# Calculated volume per atom and density of crystals of four elements

We calculated the volume per atom and density of 9 crystals of four elements with PET-MAD-S 1.6, using UPET, and collect the results in the table below.

```
crystal	volume per atom (Å³)	density (g/cm³)
Al2In2As3P (Pmm2)	24.9	4.5
ScAlIn4As6 (P3m1)	27.5	4.9
Ga6Sb3As2P (Cm)	25.3	5.3
CuAg2AsSe4 (Fmm2)	24.4	5.7
LiAgPdH2 (Cmcm)	10.8	6.9
Ti2PdPtSi4 (Pm)	14.9	7.1
TiAlRhRu (P4mm)	14.0	8.3
TiTaNb2C4 (P2/m)	11.0	8.8
ZrHf2RuN4 (Pmmm)	11.3	11.1
```

The volume per atom and the density are inversely correlated: where the volume per atom is larger, the density is usually lower. Comparing TiAlRhRu and LiAgPdH2 shows a deviation from this behaviour, since TiAlRhRu combines a larger volume per atom (14.0 Å³ against 10.8 Å³) with a density that is higher (8.3 g/cm³ against 6.9 g/cm³). TiAlRhRu has the larger volume per atom, yet it is denser than LiAgPdH2. The reason is the mean atomic mass, 69.7 u for TiAlRhRu and 44.6 u for LiAgPdH2, which rises by more than the volume does, and density is simply this mass divided by the volume per atom. The mean volume per atom is 25.5 Å³ among the 4 crystals that contain arsenic and 12.4 Å³ among the remaining ones.